**Crystals of four elements, calculated formation energy, mean nearest-neighbour distance and minimum direct gap**

For 16 crystals of four elements, formation energy, mean nearest-neighbour distance and minimum direct gap were calculated with PBEsol using VASP. The results are tabulated below.

```
crystal	structure	formation energy (eV/atom)	mean nearest-neighbour distance (Å)	minimum direct gap (eV)
Pb6Te3Se2S	C2/m	-0.45	3.05	0.4
Ba2NaIO6	Fm-3m	-1.98	2.14	2.5
YSc2In2N5	I4mm	-1.09	2.26	0.5
Y2Sc2InN5	C2/m	-1.51	2.28	1.2
Ba2SrTi3O9	P4/mmm	-3.24	2.13	2.0
HfTi2Pb3O9	P4mm	-2.49	2.05	1.9
Sc2AlGaSb4	P3m1	-0.18	2.71	0.6
Rb4PdPtC4	P-3m1	0.02	2.15	1.3
Na2Zn2CS	P4mm	-0.05	2.40	1.0
CaLa2SnO6	P2_1/c	-2.97	2.16	4.3
KCu2BN2	I4/mmm	0.02	1.85	0.8
YAlInN3	Imm2	-0.87	2.17	1.4
CsLuSn2O6	I-42m	-2.00	2.18	0.9
Li8ZrSnO8	Amm2	-2.20	1.95	3.2
K3NaS2O8	P-3m1	-1.97	1.81	5.6
AlGaAsN	I2_12_12_1	-0.53	2.07	1.3
```

Of the crystals listed, Pb6Te3Se2S has the largest mean nearest-neighbour distance (3.05 Å) and K3NaS2O8 the smallest mean nearest-neighbour distance (1.81 Å). Where the mean nearest-neighbour distance is larger, the minimum direct gap is mostly smaller. An exception: the mean nearest-neighbour distance of CaLa2SnO6 is larger than that of KCu2BN2 (2.16 Å against 1.85 Å), whereas its minimum direct gap is larger (4.3 eV against 0.8 eV). CaLa2SnO6 and YAlInN3 have nearly the same mean nearest-neighbour distance (2.16 Å and 2.17 Å) but clearly different minimum direct gap (4.3 eV and 1.4 eV).